## Gap between filled and empty levels and maximum atomic spin moment of point defects in crystals that contain silicon

The table below lists the gap between filled and empty levels and maximum atomic spin moment of 10 point defects in crystals that contain silicon, all calculated with HSE06 in the unnamed plane-wave code. The crystal structures had been relaxed with PBEsol before these calculations.

```
crystal     crystal structure                                       defect  gap between filled and empty levels (eV)  max. spin moment of an atom (μB)
SiC               zinc blende  middle pair of In dopants, cell of 54 atoms                                     0.000                             0.117
Mg3ZnSi4N8                 P1             N interstitial, cell of 33 atoms                                     2.194                             0.200
ScInSi2O7                  C2                   Sb-doped, cell of 33 atoms                                     1.293                             0.232
TiSiO4                     C2                   Bi-doped, cell of 36 atoms                                     1.762                             0.279
Zn4SiSnO8                 I-4                   Li-doped, cell of 28 atoms                                     0.213                             0.310
TiSi2Ge3N8                 Pm                    S-doped, cell of 42 atoms                                     1.185                             0.391
LuScSi2O7                  C2                    N-doped, cell of 33 atoms                                     2.790                             0.523
MgZnSi2N4                  Pc   Si vacancy (site 1 of 2), cell of 31 atoms                                     0.983                             0.561
Si3GeO8                  Cmmm                    N-doped, cell of 48 atoms                                     2.788                             0.613
Si2GeN4                    Pm   Ge vacancy (site 1 of 2), cell of 41 atoms                                     0.684                             0.877
```

We see no clear link between the maximum atomic spin moment and the gap between filled and empty levels among these crystals. N-doped LuScSi2O7 has the largest gap between filled and empty levels here, 2.790 eV, while SiC (middle pair of In dopants) has the smallest gap between filled and empty levels, 0.000 eV.